# Point defects in crystals that contain tantalum: outward shift of the neighbours and maximum shift of a host atom from calculation

The table lists the calculated outward shift of the neighbours and maximum shift of a host atom of 18 point defects in crystals that contain tantalum, obtained at the PBEsol level with Quantum ESPRESSO.

```
crystal      crystal structure                                                                        defect  mean outward shift of neighbours (Å)  max. shift of a host atom (Å)
Ta2O5                     Cmmm                                                  Ta vacancy, cell of 27 atoms                                −0.096                          1.276
Li2TaPO6                    R3                                     O vacancy (next to 1 P), cell of 39 atoms                                −0.442                          0.448
TaNb3Al4O16               Immm                                    Al vacancy (site 2 of 2), cell of 23 atoms                                 0.206                          0.330
LaYTa2O8                    C2                              Y-on-Ta antisite (site 1 of 2), cell of 24 atoms                                 0.255                          0.315
K3Ta2NbO9               P4/mmm                                     O vacancy (site 2 of 4), cell of 29 atoms                                 0.161                          0.166
ScTaO4                      Pc                                           Ta-on-Sc antisite, cell of 24 atoms                                −0.059                          0.131
TaCoW2                   F-43m                                                  Ta vacancy, cell of 31 atoms                                −0.038                          0.094
Ta2NbN3                    P-6                                                  Nb vacancy, cell of 35 atoms                                 0.056                          0.090
Hf2TaC3                  P-3m1                           C vacancy (next to 3 Hf and 3 Ta), cell of 23 atoms                                 0.067                          0.083
TiTaNb2Si4                Pmm2                   Ti-on-Nb antisite (next to 6 Si and 4 Ti), cell of 32 atoms                                −0.027                          0.080
TiTaC2                  P4/mmm                                                  Ti vacancy, cell of 31 atoms                                 0.068                          0.075
TaVN2                      P-6                              Ta-on-V antisite (site 1 of 3), cell of 36 atoms                                 0.045                          0.049
TaWC2                     Pmm2                                            W-on-Ta antisite, cell of 32 atoms                                −0.031                          0.031
TiTaWN3                   P3m1                                            W-on-Ti antisite, cell of 24 atoms                                −0.011                          0.027
Ta2WMoN4                  P3m1                                           Ta-on-Mo antisite, cell of 32 atoms                                 0.001                          0.024
TaW6Mo                    P2/m                                           Mo-on-Ta antisite, cell of 32 atoms                                −0.018                          0.023
TaMoN2                   P-6m2                                           Mo-on-Ta antisite, cell of 36 atoms                                 0.010                          0.016
TaNbAs2                   Imm2  Ta-on-Nb antisite, −2.4% biaxial strain in the (001) plane, cell of 36 atoms                                 0.001                          0.006
```

No crystal in the table exceeded the outward shift of the neighbours of the Y-on-Ta antisite in LaYTa2O8, which came to 0.255 Å, and none fell below the −0.442 Å of the O vacancy in Li2TaPO6. In this table, the maximum shift of a host atom and the outward shift of the neighbours showed no clear relation to each other.